**Minimum direct gaps of crystals that contain barium: calculated values**

Scope: 9 crystals that contain barium. Quantities: minimum direct gaps. Method: RPBE, run in Elk. The crystal structures were relaxed beforehand with a different method, PBEsol. Unlike the other columns, the mean atomic mass is fixed by the formula alone.

| crystal | structure | minimum direct gap (eV) | mean atomic mass (u) |
|---|---|---|---|
| BaTiO3 | Amm2 | 2.6 | 47 |
| BaTiO3 | R3m | 2.7 | 47 |
| BaTiO3 | cubic perovskite | 2.0 | 47 |
| BaSnO3 | cubic perovskite | 1.4 | 61 |
| BaS | P6_3/mmc | 2.8 | 85 |
| BaS | rock salt | 2.4 | 85 |
| BaS | zinc blende | 3.7 | 85 |
| BaS | NiAs type | 2.5 | 85 |
| BaSe | rock salt | 2.3 | 108 |

The mean atomic mass does not follow the minimum direct gap in any clear way here.